We calculated the band gaps of 16 crystals that contain strontium with PBEsol, using VASP 6.6.1, and list them in the following table. The structures had been relaxed with LDA before these calculations. Unlike the calculated columns, the mean atomic mass comes from the formula. These results do not establish that every crystal listed can be made. Some exist only as computed structures.

| crystal | structure | band gap (eV) | mean atomic mass (u) |
|---|---|---|---|
| SrF2 | fluorite | 7.12 | 41.9 |
| SrCaHf2O6 | I-42m | 4.23 | 58.1 |
| BaSrHf2O6 | P4/mmm | 3.64 | 67.8 |
| BaSrZr2O6 | P4/mmm | 3.29 | 50.3 |
| SrCaSn2O6 | I-42m | 2.42 | 46.1 |
| BaSrTi2O6 | P4/mmm | 1.82 | 41.7 |
| SrAu2O4 | I4_1/a | 1.66 | 77.9 |
| SrTiSeO2 | Pmm2 | 1.12 | 49.3 |
| SrCaPb2O6 | I-42m | 0.31 | 63.8 |
| Sr2TiRuO6 | P4/mmm | 0.00 | 42.0 |
| SrHfMn2Ga10 | Pmmm | 0.00 | 76.7 |
| SrTaNb2O6 | Amm2 | 0.00 | 55.0 |
| BaSrPb2O6 | P4/mmm | 0.00 | 73.5 |
| Sr2Cu3Cl2O4 | I4/mmm | 0.00 | 45.5 |
| Sr6MgCdIr2O12 | R32 | 0.00 | 56.3 |
| SrHfH6 | C2/m | 0.00 | 34.0 |

Replacing one element by the next member down its group raises the band gap each time (BaSrTi2O6 1.82 eV, BaSrZr2O6 3.29 eV, BaSrHf2O6 3.64 eV). The values of mean atomic mass scatter without a clear dependence on band gap.